## Calculated Fermi velocity and volume per atom of crystals that contain tungsten

This entry collects calculated values of the Fermi velocity and volume per atom for 7 crystals that contain tungsten. All calculations were carried out in SIESTA at the LDA level.

| crystal | mean Fermi velocity (×10⁵ m/s) | volume per atom (Å³) |
|---|---|---|
| CoPdPtW (Pmmm) | 2.4 | 13.43 |
| V3W (Fm-3m) | 4.6 | 13.35 |
| VW (Fd-3m) | 5.5 | 14.10 |
| Ta2W (Fmmm) | 6.0 | 16.45 |
| TaW (Fd-3m) | 7.3 | 16.13 |
| WMo2 (P-3m1) | 7.8 | 15.25 |
| NbW (Fd-3m) | 8.2 | 16.14 |

Of all entries, the Fermi velocity is highest for NbW and lowest for CoPdPtW, the values being 8.2 ×10⁵ m/s and 2.4 ×10⁵ m/s respectively. In general, a larger volume per atom goes together with a higher Fermi velocity in this set, although the relation is not strict.

The tendency does not hold for Ta2W and WMo2. With a volume per atom of 16.45 Å³, Ta2W exceeds WMo2 (15.25 Å³) in this respect, but its Fermi velocity of 6.0 ×10⁵ m/s is lower than that of WMo2, which is 7.8 ×10⁵ m/s. No steady trend in the Fermi velocity is found through the series VW 5.5 ×10⁵ m/s, NbW 8.2 ×10⁵ m/s, TaW 7.3 ×10⁵ m/s, in which one element descends its group.